**Computed minimum optical phonon frequency, density and maximum atomic spin moment of crystals of three elements**

Here we list minimum optical phonon frequency, density and maximum atomic spin moment for 8 crystals of three elements. The calculations used PBE and were run in the unnamed code. Unlike the other values, the mean atomic mass does not come from the calculations. It is fixed by the formula.

```
crystal             min. optical phonon at Γ (cm⁻¹)  density (g/cm³)  mean atomic mass (u)  max. spin moment of an atom (μB)
Cu2SnF6 (P-31m)                                74.5             4.93                    40                               0.1
Al5Co2Cu3 (P4/mmm)                             79.4             5.81                    44                               0.4
IrMoO4 (Cmmm)                                 116.6             8.72                    59                               0.6
La2NiS4 (I4/mmm)                               59.9             4.75                    66                               0.7
Ni2PdPt (Pmmm)                                 84.3            13.04                   105                               0.8
MnFeW2 (P4/mmm)                               112.1            14.62                   120                               1.8
Fe2CoPd (P4/mmm)                              113.5             9.04                    69                               2.9
GdYSb2 (R-3m)                                  99.4             6.70                   122                               7.0
```

IrMoO4 has the highest minimum optical phonon frequency in the table, 116.6 cm⁻¹. La2NiS4 has the lowest minimum optical phonon frequency, 59.9 cm⁻¹. Crystals with a higher density mostly have a higher minimum optical phonon frequency as well. There are exceptions. Compare Ni2PdPt and IrMoO4. Ni2PdPt has the higher density, 13.04 g/cm³ against 8.72 g/cm³. But its minimum optical phonon frequency is lower, 84.3 cm⁻¹ against 116.6 cm⁻¹.